Using Quantum ESPRESSO with PBE, we obtained the outward shift of the neighbours, maximum shift of a host atom and defect formation energy of 11 point defects in crystals that contain niobium, listed below.

```
crystal     crystal structure                                      defect  mean outward shift of neighbours (Å)  max. shift of a host atom (Å)  defect formation energy (eV)
Ta2Nb2CN3                P3m1           N-on-C antisite, cell of 32 atoms                                   0.0                          0.017                        -0.976
NbN                 NiAs type                Nb vacancy, cell of 35 atoms                                   0.1                          0.111                        -0.353
Ta2NbN3                   P-6         Ta-on-Nb antisite, cell of 36 atoms                                   0.0                          0.011                        -0.012
Li2TaNbO6                  R3         Nb-on-Ta antisite, cell of 40 atoms                                   0.0                          0.023                         0.527
TiNbRu2               Heusler         Ru-on-Ti antisite, cell of 32 atoms                                   0.1                          0.152                         1.429
NbAlRu2               Heusler         Nb-on-Al antisite, cell of 32 atoms                                   0.0                          0.038                         1.876
Nb4CN3                     Cm   N vacancy (site 3 of 3), cell of 23 atoms                                   0.0                          0.040                         3.731
ZrNbO4                  P-4m2  O vacancy (next to 2 Zr), cell of 23 atoms                                  -0.2                          0.180                         4.871
K3Nb3B2O12              P-62m          Nb-on-K antisite, cell of 40 atoms                                  -0.2                          0.590                         5.861
BaSrNb2O6              P4/mmm   O vacancy (site 3 of 3), cell of 29 atoms                                   0.0                          0.052                         6.161
LiNbO3                    R3c         Li-on-Nb antisite, cell of 40 atoms                                   0.1                          0.216                        11.836
```

The defect formation energy ranges from -0.976 eV for the N-on-C antisite in Ta2Nb2CN3 to 11.836 eV for the Li-on-Nb antisite in LiNbO3. Crystals with a larger maximum shift of a host atom tend to have a higher defect formation energy as well. Compare the Nb vacancy in NbN and the Nb-on-Al antisite in NbAlRu2: the maximum shift of a host atom is larger for the Nb vacancy in NbN (0.111 Å against 0.038 Å), while the defect formation energy of the Nb vacancy in NbN is lower (-0.353 eV against 1.876 eV). All defects are treated as neutral, with energies given for exchange of atoms with the pure elements.